### Calculated Poisson's ratio, Young's modulus and mean nearest-neighbour distance of crystals that contain silicon

In SIESTA, with LDA, the Poisson's ratio, Young's modulus and mean nearest-neighbour distance were calculated for 9 crystals that contain silicon, and the table reports the results.

| crystal | structure | Poisson's ratio | Young's modulus (GPa) | mean nearest-neighbour distance (Å) |
|---|---|---|---|---|
| Si3C5 | P-43m | 0.1579 | 526.10 | 1.731 |
| RuSi | P2_13 | 0.2896 | 298.34 | 2.372 |
| SiSn | wurtzite | 0.2501 | 96.21 | 2.584 |
| CoSi2 | I4/mmm | 0.3134 | 223.02 | 2.312 |
| Si2GeSn | P-4m2 | 0.2302 | 116.61 | 2.461 |
| Mg8Si3Ge | Pm-3m | 0.1779 | 115.24 | 2.730 |
| Mg2SiGeO6 | C2/m | 0.2702 | 277.90 | 1.870 |
| SiSn | P3m1 | 0.2568 | 93.60 | 2.546 |
| ScSi3 | Cu3Au type | 0.2863 | 133.87 | 2.756 |

At 526.10 GPa, the Young's modulus of Si3C5 is the highest in the set. That of SiSn (P3m1), 93.60 GPa, is the lowest. In general, a larger mean nearest-neighbour distance goes with a lower Young's modulus in this table. The tendency does not hold for ScSi3 and SiSn (P3m1). Of the two, ScSi3 has the larger mean nearest-neighbour distance (2.756 Å against 2.546 Å), while its Young's modulus is higher: 133.87 GPa against 93.60 GPa.